**Table of band gap and electron affinity for films with (11-20) faces**

Using the unnamed code and HSEsol, the band gap and electron affinity were calculated for 10 films with (11-20) faces, as listed in the table below. Each crystal structure had first been relaxed with PBEsol, and these calculations build on that.

```
crystal            crystal structure    film  band gap (eV)  electron affinity (eV)
GaAlP2(11-20)                    R3m   7.7 Å           1.91                   4.160
Mg3ZnO4(11-20)                  R-3m   7.5 Å           2.82                   2.675
InAlN2(11-20)                   R-3m   6.2 Å           0.36                   4.662
InAgO2(11-20)                   R-3m   4.9 Å           1.79                   4.021
Pb5TeSeS3(11-20)                 R3m   6.4 Å           0.96                   3.852
MgZn3O4(11-20)                   R3m   4.8 Å           3.40                   3.339
AlInSbAs(11-20)                 P3m1  10.8 Å           1.52                   3.867
Y3AlN4(11-20)                   R-3m   6.7 Å           1.86                   1.619
Mg2Zn2CdS5(11-20)                R3m   3.9 Å           3.59                   3.240
Al4SbAsP2(11-20)                 R3m  10.0 Å           0.89                   4.513
```

Of all the crystals listed, Mg2Zn2CdS5(11-20) comes out with the largest band gap (3.59 eV), while InAlN2(11-20) has the smallest (0.36 eV). As a rule, the electron affinity goes down as the band gap goes up, though not in every case. GaAlP2(11-20) does not fit this tendency. Its band gap is larger than that of Pb5TeSeS3(11-20) (1.91 eV against 0.96 eV), yet its electron affinity is larger (4.160 eV against 3.852 eV). Averaged over the 3 crystals that contain zinc, the band gap is 3.27 eV. For the rest it is 1.33 eV.